We calculated the bulk modulus and transverse speed of sound of 18 crystals that contain zinc with PBEsol in the unnamed plane-wave code and give the results in the table.

```json
[
  {"crystal": "Zn5Te2Se2S", "structure": "R3m", "bulk modulus (GPa)": 59, "transverse speed of sound (km/s)": 2.246},
  {"crystal": "ZnHg3Se4", "structure": "Cm", "bulk modulus (GPa)": 52, "transverse speed of sound (km/s)": 1.461},
  {"crystal": "ZnO", "structure": "rock salt", "bulk modulus (GPa)": 187, "transverse speed of sound (km/s)": 3.151},
  {"crystal": "Zn2CdHg2Te5", "structure": "Imm2", "bulk modulus (GPa)": 45, "transverse speed of sound (km/s)": 1.593},
  {"crystal": "HfZn2Al", "structure": "P4/mmm", "bulk modulus (GPa)": 116, "transverse speed of sound (km/s)": 2.942},
  {"crystal": "Mg4Zn2Te3S3", "structure": "Cm", "bulk modulus (GPa)": 48, "transverse speed of sound (km/s)": 2.121},
  {"crystal": "Lu4Zn2CuIr", "structure": "R-3m", "bulk modulus (GPa)": 95, "transverse speed of sound (km/s)": 1.970},
  {"crystal": "Y3Zn2Cu", "structure": "P4/mmm", "bulk modulus (GPa)": 70, "transverse speed of sound (km/s)": 2.388},
  {"crystal": "ZnCuAgPt", "structure": "Pmm2", "bulk modulus (GPa)": 162, "transverse speed of sound (km/s)": 1.717},
  {"crystal": "ScZnInO4", "structure": "R3m", "bulk modulus (GPa)": 156, "transverse speed of sound (km/s)": 3.131},
  {"crystal": "Zn2GePbP4", "structure": "I-4", "bulk modulus (GPa)": 73, "transverse speed of sound (km/s)": 2.825},
  {"crystal": "Mg3ZnCd2Te6", "structure": "P31m", "bulk modulus (GPa)": 40, "transverse speed of sound (km/s)": 1.668},
  {"crystal": "Mg3Zn2CdSe3S3", "structure": "P31m", "bulk modulus (GPa)": 58, "transverse speed of sound (km/s)": 2.239},
  {"crystal": "MgZnCd2O4", "structure": "P-4m2", "bulk modulus (GPa)": 117, "transverse speed of sound (km/s)": 2.174},
  {"crystal": "Zn6SeS5", "structure": "P-4m2", "bulk modulus (GPa)": 76, "transverse speed of sound (km/s)": 2.752},
  {"crystal": "Mg4ZnO5", "structure": "Immm", "bulk modulus (GPa)": 163, "transverse speed of sound (km/s)": 5.089},
  {"crystal": "ZrTi2Zn3N6", "structure": "P31m", "bulk modulus (GPa)": 197, "transverse speed of sound (km/s)": 3.195},
  {"crystal": "MgZnIn4O8", "structure": "F-43m", "bulk modulus (GPa)": 145, "transverse speed of sound (km/s)": 3.073}
]
```

The transverse speed of sound and the bulk modulus tend to go together. A higher transverse speed of sound usually comes with a higher bulk modulus. Zn2GePbP4 and ZnCuAgPt go the other way. Although the transverse speed of sound of Zn2GePbP4 is higher (2.825 km/s versus 1.717 km/s), its bulk modulus of 73 GPa is lower than the 162 GPa found for ZnCuAgPt.

A further case is Zn5Te2Se2S compared with Lu4Zn2CuIr. Although Zn5Te2Se2S has the higher transverse speed of sound of the two, at 2.246 km/s against 1.970 km/s, it shows the lower bulk modulus, 59 GPa against 95 GPa. The transverse speed of sound ranges from 1.461 km/s for ZnHg3Se4 up to 5.089 km/s for Mg4ZnO5.